Maximum gap near the Fermi level and outward shift of the neighbours computed for phosphorus vacancies

We calculate the maximum gap near the Fermi level and outward shift of the neighbours of 10 phosphorus vacancies with r2SCAN in the unnamed plane-wave code, and the following table reports the results.

```json
[
  {"crystal": "ZnSnAsP", "crystal structure": "Cc", "defect": "P vacancy, cell of 31 atoms", "max. gap near the Fermi level (eV)": 0.35, "mean outward shift of neighbours (Å)": 0.1},
  {"crystal": "AlGa4In3P8", "crystal structure": "Pm", "defect": "P vacancy (site 8 of 8), cell of 31 atoms", "max. gap near the Fermi level (eV)": 0.45, "mean outward shift of neighbours (Å)": -0.1},
  {"crystal": "Ga4P3N", "crystal structure": "P-4m2", "defect": "P vacancy (site 1 of 2), cell of 31 atoms", "max. gap near the Fermi level (eV)": 0.50, "mean outward shift of neighbours (Å)": -0.1},
  {"crystal": "In6AsP5", "crystal structure": "C222", "defect": "P vacancy (site 3 of 3), cell of 23 atoms", "max. gap near the Fermi level (eV)": 0.23, "mean outward shift of neighbours (Å)": -0.1},
  {"crystal": "Al5Ga3AsP7", "crystal structure": "R3m", "defect": "P vacancy (site 3 of 7), cell of 47 atoms", "max. gap near the Fermi level (eV)": 0.55, "mean outward shift of neighbours (Å)": -0.2},
  {"crystal": "Ga2AsP", "crystal structure": "Cm", "defect": "P vacancy (site 1 of 2), cell of 31 atoms", "max. gap near the Fermi level (eV)": 0.66, "mean outward shift of neighbours (Å)": -0.2},
  {"crystal": "HgP4", "crystal structure": "P2_1/c", "defect": "P vacancy (next to 2 P), cell of 39 atoms", "max. gap near the Fermi level (eV)": 0.38, "mean outward shift of neighbours (Å)": -0.2},
  {"crystal": "InP", "crystal structure": "zinc blende", "defect": "P vacancy, cell of 31 atoms", "max. gap near the Fermi level (eV)": 1.05, "mean outward shift of neighbours (Å)": -0.2},
  {"crystal": "In4PN3", "crystal structure": "P-43m", "defect": "P vacancy, cell of 31 atoms", "max. gap near the Fermi level (eV)": 0.24, "mean outward shift of neighbours (Å)": -0.2},
  {"crystal": "Ga2InP3", "crystal structure": "P6_3mc", "defect": "P vacancy (next to 1 Ga and 3 In), cell of 35 atoms", "max. gap near the Fermi level (eV)": 0.32, "mean outward shift of neighbours (Å)": -0.3}
]
```

The maximum gap near the Fermi level does not follow the outward shift of the neighbours in any evident way here. The P vacancy in InP shows the largest maximum gap near the Fermi level in the table (1.05 eV), while the P vacancy in In6AsP5 shows the smallest (0.23 eV).